For 9 films with (001) faces, the density of states near the Fermi level and work function were calculated with PBEsol using GPAW, and the results are given in the table. The crystal structures had previously been relaxed with PBE.

| crystal | crystal structure | film | DOS within 0.2 eV of the Fermi level (states/eV per atom) | work function (eV) |
|---|---|---|---|---|
| YBi(001) | rock salt | 12.7 Å | 0.1 | 4.083 |
| Cu5Au(001) | P2/m | 12.8 Å | 0.3 | 4.545 |
| Cu(001) | fcc | 14.5 Å | 0.3 | 4.641 |
| Mg(001) | fcc | 20.3 Å | 0.5 | 3.695 |
| InAs(001) | – | 14 Å, As at the surface | 0.6 | 4.670 |
| TiSiGe(001) | C2/c | 10.9 Å | 0.7 | 4.009 |
| ZrTe(001) | Pnma | 14.0 Å | 0.8 | 3.819 |
| Ni(001) | fcc | 8.8 Å | 1.8 | 5.026 |
| Hf2Cu(001) | I4/mmm | 5.6 Å | 2.3 | 3.903 |

The work function is largest for Ni(001) (5.026 eV) and smallest for Mg(001) (3.695 eV). When the crystals are compared by work function, no consistent pattern in the density of states near the Fermi level emerges.